## Computed lattice parameter a, Poisson's ratio and Young's modulus of selected crystals of space group Pmmm that contain platinum

Below are the lattice parameter a, Poisson's ratio and Young's modulus of 10 crystals of space group Pmmm that contain platinum. The values are results of PET-OMat-S calculations carried out with UPET.

| crystal | a (Å) | Poisson's ratio | Young's modulus (GPa) |
|---|---|---|---|
| MnFe2Ni5Pt4 | 3.70 | 0.2868 | 226.2 |
| MnFeNi5Pt | 3.60 | 0.2815 | 234.5 |
| Mn2FePt | 2.58 | 0.1915 | 312.5 |
| FeCoNi2Pt4 | 3.66 | 0.2353 | 266.0 |
| CoNiCuPt | 3.64 | 0.3124 | 193.4 |
| AlCo2Pt | 2.68 | 0.3147 | 192.4 |
| NiPdPtRu | 3.81 | 0.3217 | 234.2 |
| Fe3CoNi5Pt3 | 3.64 | 0.2379 | 269.7 |
| MnFe3Ni2Pt2 | 3.66 | 0.2523 | 187.8 |
| Fe3Pd4Pt | 2.74 | 0.2925 | 177.4 |

The largest lattice parameter a in the table is that of NiPdPtRu, 3.81 Å, and the smallest is that of Mn2FePt, 2.58 Å. Comparing the Poisson's ratio with the lattice parameter a for these crystals gives no clear relation. The 7 crystals that contain nickel have a mean lattice parameter a of 3.67 Å. For the others, the mean is 2.67 Å.